The table lists 14 crystals of space group P3m1 with their density, density of states near the Fermi level, band gap and formation energy, all calculated with WC in Quantum ESPRESSO 7.5. WC usually gives band gaps that are smaller than those measured.

```
crystal    density (g/cm³)  DOS within 0.2 eV of the Fermi level (states/eV per atom)  band gap (eV)  formation energy (eV/atom)
Ti2Ta2CN             10.30                                                      0.668           0.00                       -0.96
Ta2Nb2CN             11.69                                                      0.382           0.00                       -0.79
Ta2V2CN              11.23                                                      0.436           0.00                       -0.76
HfNbMo2C2            10.01                                                      0.447           0.00                       -0.44
In2AuPd2             11.20                                                      0.394           0.00                       -0.41
TaNbMo2C2            10.41                                                      0.358           0.00                       -0.41
TaWSiC               12.86                                                      0.600           0.00                       -0.19
NbWSiC               10.04                                                      0.669           0.00                       -0.19
In2Ni2Au             10.87                                                      0.517           0.00                       -0.16
WMoSiC               10.66                                                      0.346           0.00                       -0.10
In2Cu2Au             10.51                                                      0.257           0.00                       -0.09
ZrWSi                 9.39                                                      0.545           0.00                        0.02
NiIrRu2              14.47                                                      1.001           0.00                        0.03
NiPtRu2              14.27                                                      1.272           0.00                        0.04
```

The density ranges from 9.39 g/cm³ for ZrWSi up to 14.47 g/cm³ for NiIrRu2. The formation energies do not follow the densities in any clear way in these data. The density is almost equal for Ti2Ta2CN (10.30 g/cm³) and TaNbMo2C2 (10.41 g/cm³), but the formation energy is -0.96 eV/atom for the first and -0.41 eV/atom for the second. The mean density is 13.20 g/cm³ for the 3 crystals that contain nickel and 10.75 g/cm³ for those that do not.